Table of degree of spin polarisation near the Fermi level and net spin moment per atom: crystals that contain oxygen

SIESTA 5.4.2 calculations with PBEsol gave the degree of spin polarisation near the Fermi level and net spin moment per atom of the 9 crystals that contain oxygen set out in the table. The crystal structures had been relaxed beforehand with PBE. The mean atomic mass is not a calculated result. It follows directly from the formula.

```
crystal           structure  mean atomic mass (u)  degree of spin polarisation (%)  net moment per atom (μB)
Sr2TiRuO6            P4/mmm                  42.0                               21                      0.06
LaYTi2O6                 Pm                  42.0                               94                      0.20
NaNb2FeO6            P4/mmm                  36.1                               77                      0.33
Li2VInO4               P2/m                  30.5                              100                      0.25
NiSnBi2O6                Cm                  69.1                               10                      0.19
NaLaRu2O6            P4/mmm                  46.0                               13                      0.09
CoNiPd2O4              C2/m                  49.3                               24                      0.09
LaMnO3     cubic perovskite                  48.4                               21                      0.73
Ba2FeNiO6            P4/mmm                  48.5                               67                      0.53
```

The highest degree of spin polarisation near the Fermi level in the table belongs to Li2VInO4 (100 %), and the lowest to NiSnBi2O6 (10 %). Taken across the table, the crystals with the higher degree of spin polarisation near the Fermi level mostly show the lower mean atomic mass. Compare CoNiPd2O4 and NaLaRu2O6. Although CoNiPd2O4 has the higher degree of spin polarisation near the Fermi level (24 %, with 13 % for NaLaRu2O6), its mean atomic mass is higher, at 49.3 u against 46.0 u.